I ran HSE06 calculations in the unnamed code for 10 crystals that contain tin, and the table collects the resulting effective electron mass and minimum direct gap.

```
crystal,electron mass (mₑ),minimum direct gap (eV)
CdCu2SnSe3S (Cm),0.100,0.819
ZnAu2SnSe3S (Cm),0.123,0.500
ZnSnAsP (R3m),0.070,0.553
Zn2SiSnP4 (I-4),0.448,2.203
Mg2GeSnS6 (R3),0.201,2.268
SiSnPb2P4 (I-4),0.287,0.788
ZnAg2SnSe3S (Cm),0.116,0.812
CaCu2SnSe3S (Cm),0.206,1.605
MgSnAsP (R3m),0.066,0.439
MgSn3C4N8 (R-3m),0.550,2.744
```

MgSn3C4N8 has the largest effective electron mass here (0.550 mₑ), while MgSnAsP sits at the other end with 0.066 mₑ. I see a general tendency for the effective electron mass to be larger when the minimum direct gap is larger. It is a tendency, not a law. CdCu2SnSe3S and ZnAu2SnSe3S break the pattern. With 0.819 eV, CdCu2SnSe3S has the larger minimum direct gap (against 0.500 eV for ZnAu2SnSe3S), while its effective electron mass of 0.100 mₑ is smaller than the 0.123 mₑ of ZnAu2SnSe3S.